Crystals that contain cobalt compared by net spin moment per atom, Fermi velocity and minimum optical phonon frequency

The 17 crystals that contain cobalt in the table below are compared by their net spin moment per atom, Fermi velocity and minimum optical phonon frequency. Every entry is a calculated value, obtained with r2SCAN as implemented in the unnamed code.

| crystal | structure | net moment per atom (μB) | mean Fermi velocity (×10⁵ m/s) | min. optical phonon at Γ (cm⁻¹) |
|---|---|---|---|---|
| Al2CoAg | P4/mmm | 0.161 | 8.63 | 92 |
| CoMo | P4/mmm | 0.785 | 6.04 | 179 |
| AlFeCo2 | Heusler | 1.255 | 5.99 | 255 |
| Al2Co | CdI2 type | 0.293 | 5.36 | 177 |
| CoPt | P4/mmm | 1.224 | 4.56 | 155 |
| TiCo2Ge | Heusler | 0.500 | 4.29 | 219 |
| Sc2AlCo | P4/mmm | 0.200 | 4.25 | 155 |
| Co3Pt | Cu3Au type | 1.582 | 4.16 | 124 |
| Al2CoNi | P4/mmm | 0.257 | 3.97 | 193 |
| Fe2CoSi | F-43m | 1.305 | 3.85 | 273 |
| VAlCo2 | Heusler | 0.500 | 3.20 | 239 |
| Fe2CoPb | F-43m | 1.693 | 3.09 | 153 |
| CrCo2Ge | Heusler | 1.000 | 2.83 | 223 |
| TiAl2Co | Heusler | 0.408 | 2.67 | 164 |
| CoNiS2 | R-3m | 0.204 | 2.26 | 119 |
| CoNiSe2 | R-3m | 0.190 | 2.26 | 94 |
| MnAlCo2 | Heusler | 1.036 | 1.82 | 246 |

The highest Fermi velocity in the table belongs to Al2CoAg (8.63 ×10⁵ m/s), the lowest to MnAlCo2 (1.82 ×10⁵ m/s). The minimum optical phonon frequency does not appear to follow the Fermi velocity in any recognisable way here. Although their Fermi velocities are almost equal (6.04 ×10⁵ m/s for CoMo, 5.99 ×10⁵ m/s for AlFeCo2), the two differ markedly in minimum optical phonon frequency, at 179 cm⁻¹ and 255 cm⁻¹.